**Table of cohesive energies for crystals of two elements**

For 9 crystals of two elements, the cohesive energies were calculated with r2SCAN using VASP 6.6.1, and the results are collected in the following table. The crystal structures were relaxed beforehand with a different method, AFQMC. The mean atomic mass is derived from the composition given by the formula, not from any calculation.

```
crystal             mean atomic mass (u)  cohesive energy (eV/atom)
CdTe (zinc blende)                 120.0                        2.2
PbS (rock salt)                    119.6                        3.5
PbF2 (fluorite)                     81.7                        4.1
GaAs (zinc blende)                  72.3                        3.3
CdS (rock salt)                     72.2                        2.7
CdF2 (fluorite)                     50.1                        3.4
GeC (zinc blende)                   42.3                        5.4
SrF2 (fluorite)                     41.9                        5.4
CaF2 (fluorite)                     26.0                        5.5
```

Of all the entries, CdTe shows the lowest cohesive energy and CaF2 the highest, with values of 2.2 eV/atom and 5.5 eV/atom respectively. A higher mean atomic mass usually goes together with a lower cohesive energy in this table. The comparison of PbS with CdS runs against this pattern. Although PbS has a higher mean atomic mass (119.6 u versus 72.2 u), its cohesive energy of 3.5 eV/atom is higher than that of CdS (2.7 eV/atom).